### Calculated mean nearest-neighbour distance and minimum direct gap for sheets that contain selenium

Here are 7 sheets that contain selenium with their mean nearest-neighbour distance and minimum direct gap, calculated with r2SCAN+D3(BJ) using VASP.

| crystal | form | mean nearest-neighbour distance (Å) | minimum direct gap (eV) |
|---|---|---|---|
| GeSeS | single layer | 2.4645 | 1.0 |
| Mo3TeSe5 | single layer | 2.5468 | 1.5 |
| PtSn2Se5S | 2 layers | 2.5049 | 1.5 |
| In4TeSe2S | single layer | 2.6285 | 1.8 |
| In3Se2S | single layer | 2.5935 | 2.2 |
| GaInTeSe | single layer | 2.6336 | 2.2 |
| Ga5InSe6 | single layer | 2.4641 | 2.5 |

Of all the crystals here, GaInTeSe has the largest mean nearest-neighbour distance (2.6336 Å) and Ga5InSe6 the smallest (2.4641 Å). For these crystals, the minimum direct gap does not follow the mean nearest-neighbour distance in any obvious way.